## Calculated volume per atom, Debye temperature and minimum direct gap of crystals of three elements

Each of the 15 crystals of three elements in the table was calculated with PW91 using SIESTA 5.4.2, and the columns give their volume per atom, Debye temperature and minimum direct gap.

| crystal | structure | volume per atom (Å³) | elastic Debye temperature (K) | minimum direct gap (eV) |
|---|---|---|---|---|
| KCaI3 | P4/mbm | 44.709 | 139.8 | 3.8 |
| KBiTe2 | R-3m | 37.845 | 161.8 | 1.3 |
| MgCdTe2 | P3m1 | 35.850 | 161.9 | 1.3 |
| KMgBi | P4/nmm | 34.518 | 174.9 | 0.4 |
| KMgSb | P4/nmm | 32.631 | 224.1 | 1.3 |
| CaGa2Se4 | I-4 | 27.223 | 192.2 | 2.3 |
| KAgCl2 | P-3m1 | 26.483 | 157.2 | 2.8 |
| KMgP | P4/nmm | 25.517 | 357.5 | 1.7 |
| MgSiAs2 | I-42d | 24.484 | 329.3 | 1.3 |
| NaLiS | half-Heusler | 20.224 | 354.8 | 3.1 |
| Sc2InN3 | P-3m1 | 12.064 | 644.8 | 2.1 |
| MgZn2N2 | P-3m1 | 11.231 | 487.2 | 0.3 |
| LiNbO3 | R3c | 10.942 | 458.9 | 3.3 |
| Sc2AlN3 | P-3m1 | 10.530 | 885.9 | 1.9 |
| AlInO3 | R-3c | 10.337 | 600.7 | 1.9 |

The highest Debye temperature in the table belongs to Sc2AlN3 (885.9 K), the lowest to KCaI3 (139.8 K). If the crystals are compared in pairs, the one with the higher Debye temperature mostly has the smaller volume per atom. KMgBi and KAgCl2 go against this trend. KMgBi has the higher Debye temperature of the two (174.9 K against 157.2 K), yet its volume per atom, 34.518 Å³, is larger than that of KAgCl2, 26.483 Å³. The mean Debye temperature is 672.6 K for the 3 crystals that contain nitrogen and 276.1 K for all other crystals in the table.

Because PW91 usually gives slightly larger volumes than measured, the densities obtained with it are slightly too low.